**Sheets that contain iodine: calculated band gap and mean nearest-neighbour distance**

This table collects our rev-vdW-DF2 results for the band gap and mean nearest-neighbour distance of 8 sheets that contain iodine. We run all calculations in VASP 6.6.1.

| crystal | form | band gap (eV) | mean nearest-neighbour distance (Å) |
|---|---|---|---|
| TlI | 3 layers | 2.15 | 3.3134 |
| GeIBr | 2 layers | 1.90 | 2.8988 |
| LuTlPI | parallel, Tl over I | 1.49 | 2.8611 |
| Na2ReI6 | single layer | 0.85 | 2.8405 |
| FeCuI4 | 2 layers | 0.00 | 2.7310 |
| BiIO | single layer | 1.51 | 2.6984 |
| Cr2SbIBr2 | 2 layers | 0.00 | 2.5924 |
| NiICl | 2 layers | 0.00 | 2.5339 |

The mean nearest-neighbour distance is largest for TlI, at 3.3134 Å, and smallest for NiICl, at 2.5339 Å. The band gap tends to rise with the mean nearest-neighbour distance: where the mean nearest-neighbour distance is larger, the band gap is mostly larger too. The tendency does not hold for Na2ReI6 and BiIO. Although Na2ReI6 has the larger mean nearest-neighbour distance of the two, 2.8405 Å against 2.6984 Å, its band gap of 0.85 eV is smaller than the 1.51 eV of BiIO.